Films with (110) faces: ionisation energy and minimum direct gap

This screening covers 7 films with (110) faces. For each crystal, the ionisation energy and minimum direct gap were computed at the PBEsol+D3(BJ) level using PySCF. The geometries used here come from an earlier relaxation with PBE.

```
crystal       crystal structure                    film  ionisation energy (eV)  minimum direct gap (eV)
KBH4(110)                 F-43m                   9.4 Å                    6.49                    5.341
InAgSe2(110)              I-42d                   8.8 Å                    5.64                    0.963
AlSb(110)           zinc blende                  13.2 Å                    4.84                    1.199
InP(110)            zinc blende                   4.2 Å                    5.48                    1.871
CdTe(110)                     –  9 Å, Te at the surface                    4.85                    1.390
Cd2TeS(110)                   –   9 Å, S at the surface                    5.52                    0.863
Cd2TeSe(110)                  –  9 Å, Se at the surface                    5.51                    1.043
```

No clear trend links the minimum direct gap to the ionisation energy here. The minimum direct gap of KBH4(110) is the largest in this set, at 5.341 eV. At the other end, Cd2TeS(110) has a minimum direct gap of 0.863 eV.